Table of electron affinity, minimum direct gap and ionisation energy for films that contain mercury

The table below lists the electron affinity, minimum direct gap and ionisation energy of 16 films that contain mercury, all of which I calculated with HSE06@PBE in GPAW. The atomic positions and cell shapes come from a relaxation that I had done before with PBE.

```
crystal,crystal structure,film,electron affinity (eV),minimum direct gap (eV),ionisation energy (eV)
BaHgO2(11-20),R-3m,6.3 Å,1.71,3.659,5.15
Cs2HgO2(110),I4/mmm,9.6 Å,1.33,3.563,4.89
Mg2CdHgTe4(010),Cm,4.7 Å,3.28,2.763,6.04
CdHgS2(11-20),P3m1,4.2 Å,3.84,2.734,6.57
MgHgS2(11-20),R3m,6.2 Å,3.88,2.717,6.55
ZnHgS2(11-20),R3m,8.1 Å,4.34,2.257,6.60
ZnCdHg2S4(010),Cm,6.2 Å,4.25,2.221,6.47
Cd2HgSeS2(11-20),P3m1,6.4 Å,4.23,2.111,6.34
Zn3CdHg2Se6(010),Cm,6.3 Å,4.19,2.061,6.25
HgSe(10-10),P3_221,8.7 Å,4.38,1.881,6.16
Cd2HgTe3(100),I-4m2,7.1 Å,3.83,1.762,5.59
CdHgSeS(11-20),–,"8 Å, Se at the surface",4.34,1.761,6.10
HgTe(10-10),P3_221,15.1 Å,4.14,1.381,5.53
Zn2Cd2Hg2Te3S3(010),–,"9 Å, S at the surface",4.66,1.241,5.90
Hg3TeSe2(110),–,"7 Å, Se at the surface",4.82,0.985,5.80
Hg3TeS2(110),–,"7 Å, S at the surface",5.25,0.752,6.00
```

Of all the crystals in the table, BaHgO2(11-20) has the largest minimum direct gap (3.659 eV) and Hg3TeS2(110) the smallest (0.752 eV). The electron affinity and the minimum direct gap mostly move in opposite directions: when the electron affinity is larger, the minimum direct gap is usually smaller. For ZnHgS2(11-20) and Cd2HgTe3(100), the relation is reversed. The electron affinity of ZnHgS2(11-20) is larger (4.34 eV against 3.83 eV), but its minimum direct gap is larger (2.257 eV against 1.762 eV).